**Table of effective hole mass, band gap, mean nearest-neighbour distance and effective electron mass, crystals of three elements**

Calculations with PBE+D3 in CP2K 2026.2 gave effective hole mass, band gap, mean nearest-neighbour distance and effective electron mass for 9 crystals of three elements. The results are listed below.

\begin{tabular}{lrrrrr}
\hline
crystal & structure & hole mass (mₑ) & band gap (eV) & mean nearest-neighbour distance (Å) & electron mass (mₑ) \\
\hline
GaAl3N4 & Cm & 0.66 & 3.6 & 1.90 & 0.311 \\
Zn5SnS6 & P3m1 & 0.57 & 0.4 & 2.37 & 0.891 \\
Zn5PbS6 & P3m1 & 0.56 & 0.6 & 2.37 & 0.907 \\
Ga2AsP & P-4m2 & 0.13 & 0.8 & 2.41 & 0.057 \\
GaInS2 & R3m & 0.30 & 0.8 & 2.45 & 0.157 \\
Zn4CdSe5 & I-4m2 & 0.21 & 1.0 & 2.48 & 0.086 \\
Zn2CdSe3 & P3m1 & 0.22 & 0.7 & 2.49 & 0.077 \\
TlPbI3 & cubic perovskite & 0.11 & 1.2 & 3.37 & 0.145 \\
CsPbI3 & cubic perovskite & 0.09 & 1.1 & 3.44 & 0.136 \\
\hline
\end{tabular}

Crystals with a larger mean nearest-neighbour distance mostly have a smaller effective hole mass. Zn2CdSe3 and Ga2AsP break the trend. The mean nearest-neighbour distance is larger for Zn2CdSe3 (2.49 Å) than for Ga2AsP (2.41 Å). The effective hole mass is larger for Zn2CdSe3 (0.22 mₑ) than for Ga2AsP (0.13 mₑ). The mean nearest-neighbour distance is almost equal for Zn5SnS6 (2.37 Å) and Ga2AsP (2.41 Å). The effective hole mass is not: 0.57 mₑ for Zn5SnS6, 0.13 mₑ for Ga2AsP. CsPbI3 has the largest mean nearest-neighbour distance in the table, 3.44 Å. The smallest mean nearest-neighbour distance belongs to GaAl3N4, with 1.90 Å.